The following table summarises density and volume per atom for 8 crystals that contain tin. The values were computed in VASP at the PBE level.

| crystal | structure | density (g/cm³) | volume per atom (Å³) |
|---|---|---|---|
| Rb4Au7Sn2 | R-3m | 7.9 | 31.75 |
| Sn3PbO8 | Cmmm | 7.3 | 13.13 |
| CaZrSnPbO6 | F-43m | 6.6 | 14.02 |
| Zn3Sn3As4 | P-42m | 5.3 | 26.57 |
| Ge7Sn5 | P3 | 5.3 | 28.88 |
| Ge5Sn | Imm2 | 5.2 | 25.80 |
| Ge13Sn3 | P3m1 | 5.2 | 26.13 |
| NbSn3S8 | R-3m | 4.0 | 24.13 |

The volume per atom is largest for Rb4Au7Sn2, with 31.75 Å³, and smallest for Sn3PbO8, with 13.13 Å³. No clear relation between the density and the volume per atom is found in this table. For reference, density equals mean atomic mass divided by volume per atom, and with u and Å³ as units it is converted to g/cm³ by multiplying by 1.6605.